Calculated elastic constant C12, minimum optical phonon frequency and elastic constant C44 for crystals that contain potassium

For 10 crystals that contain potassium the calculated elastic constant C12, minimum optical phonon frequency and elastic constant C44 are given below. The calculations used PBEsol and were run in the unnamed code.

| crystal | structure | C12 (GPa) | min. optical phonon at Γ (cm⁻¹) | C44 (GPa) |
|---|---|---|---|---|
| KAgTe | P4/nmm | 8 | 15 | 9 |
| K4CdP2 | R-3m | 10 | 52 | 6 |
| K2PdC2 | P-3m1 | 17 | 53 | 6 |
| K2Na3Cl5 | I4/mmm | 19 | 41 | 9 |
| KMnAgCl6 | P312 | 23 | 15 | 6 |
| KLaZrO4 | P4/nmm | 32 | 37 | 37 |
| KMg2GaS4 | I-42m | 46 | 96 | 21 |
| KTi2PC | P4mm | 72 | 85 | 1 |
| K2NbRuO6 | Fm-3m | 81 | 181 | 93 |
| KScNb2O6 | P4/mmm | 110 | -168 | 9 |

In this table I see no clear relation between minimum optical phonon frequency and elastic constant C12. K2NbRuO6 has the highest minimum optical phonon frequency here, at 181 cm⁻¹, and KScNb2O6 the lowest, at -168 cm⁻¹. In the phonon table, a negative frequency stands for an imaginary one. An imaginary frequency means that the structure is not stable in this form.